The following values of minimum direct gap and electron affinity were obtained by calculation for 7 films that contain fluorine. All calculations used PBE as implemented in SIESTA. The crystal structures had been relaxed beforehand with a different method, PBEsol.

| crystal | crystal structure | film | minimum direct gap (eV) | electron affinity (eV) |
|---|---|---|---|---|
| Li2HfF6(10-10) | P-31m | 12.9 Å | 7.63 | 1.000 |
| MgZnHF3(110) | Cmcm | 4.5 Å | 6.32 | 1.583 |
| NaMgF3(100) | Pnma | 8.2 Å | 5.92 | 1.895 |
| SnF2(001) | P2_12_12_1 | 12.4 Å | 3.86 | 1.917 |
| Cs2PdF6(110) | Fm-3m | 9.5 Å | 2.02 | 5.075 |
| Si3F(111) | – | 9 Å, H-capped, F at the surface | 1.37 | 5.582 |
| Cs2NiF6(110) | Fm-3m | 12.5 Å | 1.38 | 5.789 |

The minimum direct gap ranges from 1.37 eV for Si3F(111) to 7.63 eV for Li2HfF6(10-10). As a tendency, the crystals whose electron affinity is larger show a smaller minimum direct gap. Compared with Si3F(111), Cs2NiF6(110) has a larger electron affinity, 5.789 eV against 5.582 eV. Its minimum direct gap, however, is larger: 1.38 eV against 1.37 eV.